Crystals that contain carbon: density of states near the Fermi level and density

This table presents the density of states near the Fermi level and density of 8 crystals that contain carbon. The values were computed with r2SCAN using the unnamed plane-wave code.

| crystal | DOS within 0.2 eV of the Fermi level (states/eV per atom) | density (g/cm³) |
|---|---|---|
| Pd5PtC2 (C2) | 0.416 | 11.788 |
| Ta2Ge2SnC (I-4m2) | 0.570 | 8.210 |
| PaC2 (I4/mmm) | 0.755 | 10.585 |
| HfNb2CN2 (I4/mmm) | 0.393 | 9.930 |
| Zr3TaC4 (Pm-3m) | 0.192 | 8.356 |
| Si3GeC2 (P3m1) | 0.157 | 3.816 |
| PaC (rock salt) | 0.782 | 12.260 |
| ZrTaC2 (I4_1/amd) | 0.264 | 10.270 |

The density of states near the Fermi level ranges from 0.157 states/eV per atom for Si3GeC2 to 0.782 states/eV per atom for PaC. A higher density of states near the Fermi level is usually accompanied by a higher density in this table. Not every crystal fits. Ta2Ge2SnC has a higher density of states near the Fermi level than ZrTaC2 (0.570 states/eV per atom against 0.264 states/eV per atom), but a lower density (8.210 g/cm³ against 10.270 g/cm³).